Here we report calculated isotopically pure lattice thermal conductivity at 300 K, Grüneisen parameter and elastic constant C33 for 7 crystals of three elements. All values come from PBEsol calculations run in VASP.

```
crystal,structure,"lattice thermal conductivity at 300 K, single isotopes (W/(m K))",Grüneisen parameter at 300 K,C33 (GPa)
GaAl3N4,I-42m,100.45,0.8,283
MgCd2S3,P3m1,10.63,0.4,94
LuBO3,R-3c,7.93,0.4,172
CdGeAs2,I-42d,6.86,0.6,80
KSnSb,P6_3mc,1.91,1.1,32
TlBiTe2,R-3m,1.33,1.6,43
K4BeP2,R-3m,1.32,1.2,48
```

The elastic constant C33 and the isotopically pure lattice thermal conductivity at 300 K largely go together in this set: a higher elastic constant C33 usually comes with a higher isotopically pure lattice thermal conductivity at 300 K. K4BeP2 and KSnSb run against this pattern. K4BeP2 has the higher elastic constant C33 (48 GPa vs. 32 GPa), and still its isotopically pure lattice thermal conductivity at 300 K, 1.32 W/(m K), is lower than the 1.91 W/(m K) found for KSnSb.